Crystals that contain chlorine: mean nearest-neighbour distance, density and band gap

We have now calculated the mean nearest-neighbour distance, density and band gap for 10 crystals that contain chlorine, using r2SCAN in VASP 6.6.1, and the results are collected in the table. The mean atomic mass is not a calculated result. It follows directly from the formula.

| crystal | structure | mean atomic mass (u) | mean nearest-neighbour distance (Å) | density (g/cm³) | band gap (eV) |
|---|---|---|---|---|---|
| NaAgCl2 | R-3m | 50 | 2.78 | 3.883 | 3.10 |
| Hg2Ge2N3Cl3 | R3 | 69 | 2.14 | 6.681 | 0.55 |
| NaAgCl2 | P3m1 | 50 | 2.78 | 3.885 | 2.55 |
| ZrPtSb2Cl2 | P2/m | 100 | 2.59 | 6.439 | 0.00 |
| Cs2WCl6 | Fm-3m | 74 | 2.66 | 4.034 | 0.00 |
| Tl2PdCl4 | P4/mmm | 94 | 2.60 | 5.065 | 1.15 |
| CsClO4 | F-43m | 39 | 1.76 | 3.171 | 6.32 |
| NaTlCl3 | Fm-3m | 67 | 2.89 | 3.296 | 1.07 |
| Cu2ICl | P-4m2 | 72 | 2.42 | 5.193 | 1.17 |
| Li2HCl | R-3m | 13 | 2.31 | 1.611 | 4.69 |

Across these crystals, the band gap does not follow the mean nearest-neighbour distance in any obvious direction.